We look at 19 crystals that contain carbon in this table. The density and volume per atom were calculated with PET-OMAD-S, using UPET. Unlike the other columns, the mean atomic mass depends only on the formula.

```
crystal	structure	density (g/cm³)	volume per atom (Å³)	mean atomic mass (u)
Ta3SiC2	P-3m1	12.880	12.784	99
CaZnC2O6	R-3	3.514	10.655	23
Ta3NbC4	P4/mmm	12.947	10.963	85
Zr3Ti2C5	C2/m	6.122	11.648	43
Y6GaPbC2	P4/mmm	6.144	22.552	83
TaSi2C3	P3m1	6.520	11.594	46
VWC	I-4m2	11.742	11.634	82
HfSi3Ge3C	Pmm2	5.285	19.350	62
Zr5HfC3N3	Cm	8.098	12.178	59
Si13C	R3	2.458	18.199	27
Si4Ge3SnC2	Imm2	4.566	17.200	47
Zr2Nb2CN3	P4mm	7.740	11.325	53
Si4C	C2/m	2.572	16.059	25
Hf3Si5C8	P-4	6.551	12.229	48
Si5Ge2SnC4	P3m1	4.394	14.247	38
LiAlC	P6_3/mmc	2.155	11.800	15
Ta3WC4	R-3m	14.933	10.769	97
Ge2Pb2C	Cm	8.223	23.090	114
Ti3Al2W3C4	P3m1	9.182	12.014	66
```

The highest density belongs to Ta3WC4 (14.933 g/cm³). The lowest density belongs to LiAlC (2.155 g/cm³). In most cases a higher mean atomic mass goes with a higher density.

The tendency does not always hold. For Y6GaPbC2 the mean atomic mass is 83 u, for Zr5HfC3N3 it is 59 u. The density of Y6GaPbC2 is 6.144 g/cm³, which is lower than the 8.098 g/cm³ of Zr5HfC3N3. The crystal Y6GaPbC2 has heavier atoms than Zr5HfC3N3, yet a lower density. The reason is space. Each atom in Y6GaPbC2 has a volume of 22.552 Å³, while in Zr5HfC3N3 it is 12.178 Å³. Y6GaPbC2 and VWC have nearly the same mean atomic mass, 83 u and 82 u. Their density differs clearly: 6.144 g/cm³ against 11.742 g/cm³. Among the crystals that contain tantalum, 4 in all, the mean density is 11.820 g/cm³. Among the others it is 5.916 g/cm³.